Density and mean nearest-neighbour distance of crystals that contain lead

Listed here are 11 crystals that contain lead together with their density and mean nearest-neighbour distance. The values were computed with MS2 in GPAW. The mean atomic mass requires no calculation of the kind described here. It is fixed by the formula.

| crystal | mean atomic mass (u) | density (g/cm³) | mean nearest-neighbour distance (Å) |
|---|---|---|---|
| Si5Pb (P3m1) | 58 | 4.24 | 2.392 |
| SnPbSe2 (R-3m) | 121 | 7.28 | 3.006 |
| MnCu2PbS4 (I-42m) | 65 | 5.09 | 2.359 |
| Si3Ge2PbC2 (Cm) | 58 | 5.32 | 2.095 |
| Ca3PbO (Pm-3m) | 69 | 5.00 | 2.625 |
| RbPbI3 (cubic perovskite) | 135 | 4.53 | 3.395 |
| HfPbO3 (cubic perovskite) | 87 | 10.26 | 2.234 |
| PbZrO3 (cubic perovskite) | 69 | 8.07 | 2.244 |
| PbTe (rock salt) | 167 | 8.35 | 3.217 |
| Pb3TeSeS (P3m1) | 143 | 8.14 | 3.045 |
| HfPbN2 (P4/nmm) | 103 | 10.81 | 2.119 |

The largest mean nearest-neighbour distance in the table is that of RbPbI3, at 3.395 Å, and the smallest is that of Si3Ge2PbC2, at 2.095 Å. As a tendency, the crystals whose mean nearest-neighbour distance is larger also show a higher mean atomic mass. Compared with HfPbN2, Si5Pb has a larger mean nearest-neighbour distance, 2.392 Å against 2.119 Å. Its mean atomic mass, however, is lower: 58 u against 103 u. A further exception concerns MnCu2PbS4 and HfPbO3. MnCu2PbS4 has the larger mean nearest-neighbour distance of the two (2.359 Å against 2.234 Å), yet its mean atomic mass is lower than that of HfPbO3 (65 u against 87 u).